Calculated defect formation energy, outward shift of the neighbours and maximum shift of a host atom of point defects in crystals that contain caesium

The table lists the defect formation energy, outward shift of the neighbours and maximum shift of a host atom of 9 point defects in crystals that contain caesium. All values were calculated with r2SCAN in VASP.

\begin{tabular}{lrrrrr}
\hline
crystal & crystal structure & defect & defect formation energy (eV) & mean outward shift of neighbours (Å) & max. shift of a host atom (Å) \\
\hline
CsCdCl3 & cubic perovskite & Cd vacancy, cell of 39 atoms & 5.577 & 0.158 & 0.16 \\
CsSrCl3 & Cmcm & Cl vacancy (4-fold site), cell of 29 atoms & 4.830 & -0.091 & 0.12 \\
Cs2SnI5Br & I4mm & Cs vacancy, cell of 35 atoms & 4.762 & 0.055 & 0.22 \\
Cs2AgBiF6 & Fm-3m & Ag-on-Cs antisite, cell of 30 atoms & 4.346 & 0.010 & 0.89 \\
Cs2PtC2 & P-3m1 & C vacancy, cell of 29 atoms & 4.104 & -0.210 & 0.23 \\
Cs2ScCoBr6 & P-3m1 & Cs vacancy, cell of 29 atoms & 3.098 & 0.032 & 0.05 \\
Cs2SnI6 & Fm-3m & Sn-on-I antisite, cell of 36 atoms & 1.204 & 0.076 & 0.54 \\
Cs2BrCl & P4/mmm & Cl-on-Br antisite, cell of 32 atoms & -0.248 & -0.044 & 0.04 \\
CsRbICl & P4mm & Cl-on-I antisite, cell of 32 atoms & -0.809 & -0.231 & 0.42 \\
\hline
\end{tabular}

The largest maximum shift of a host atom here is 0.89 Å, for the Ag-on-Cs antisite in Cs2AgBiF6. The smallest is 0.04 Å, for the Cl-on-Br antisite in Cs2BrCl. No clear link between maximum shift of a host atom and defect formation energy appears here. Averaged over the 3 crystals that contain bromine, the maximum shift of a host atom is 0.10 Å. Averaged over all others, it is 0.39 Å.